**Debye temperature, shear modulus and mean nearest-neighbour distance for a set of crystals that contain calcium**

For 11 crystals that contain calcium, I calculated the Debye temperature, shear modulus and mean nearest-neighbour distance with PET-OMat-S in UPET. The results are in the table below.

| crystal | elastic Debye temperature (K) | shear modulus (GPa) | mean nearest-neighbour distance (Å) |
|---|---|---|---|
| Ca3LiMgB3N6 (R-3m) | 717.92 | 66 | 1.7316 |
| CaAl2 (cubic Laves) | 520.33 | 47 | 2.9976 |
| Ca6SiGeN2 (Fm-3m) | 437.51 | 38 | 2.6064 |
| CaGe2 (P6_3mc) | 328.52 | 35 | 2.7174 |
| CaZn2Pd3 (P6/mmm) | 304.09 | 43 | 2.6901 |
| CaSi2 (P4_332) | 297.59 | 15 | 2.6149 |
| SrCa2As2 (P-3m1) | 259.41 | 21 | 3.0077 |
| Ca4Te3Se (Pm-3m) | 255.65 | 25 | 3.1523 |
| Ca3Te2Se (P-6m2) | 246.82 | 22 | 3.1230 |
| Sr4Ca4GeSn3 (Pm) | 220.57 | 18 | 3.2456 |
| CaCuBi (Pnma) | 204.80 | 23 | 2.8843 |

At 3.2456 Å, the mean nearest-neighbour distance of Sr4Ca4GeSn3 is the largest in the table. That of Ca3LiMgB3N6, at 1.7316 Å, is the smallest. There is a general tendency for the Debye temperature to be lower where the mean nearest-neighbour distance is larger.

For CaAl2 and CaSi2 the tendency is reversed. The mean nearest-neighbour distance is 2.9976 Å for CaAl2 and 2.6149 Å for CaSi2, while the Debye temperature is 520.33 K and 297.59 K, so that the Debye temperature of CaAl2 is higher despite its larger mean nearest-neighbour distance. Likewise, Ca4Te3Se has a larger mean nearest-neighbour distance than CaCuBi, at 3.1523 Å against 2.8843 Å, but a higher Debye temperature, at 255.65 K against 204.80 K. CaAl2 and SrCa2As2 have nearly the same mean nearest-neighbour distance (2.9976 Å and 3.0077 Å) but clearly different values of Debye temperature (520.33 K and 259.41 K).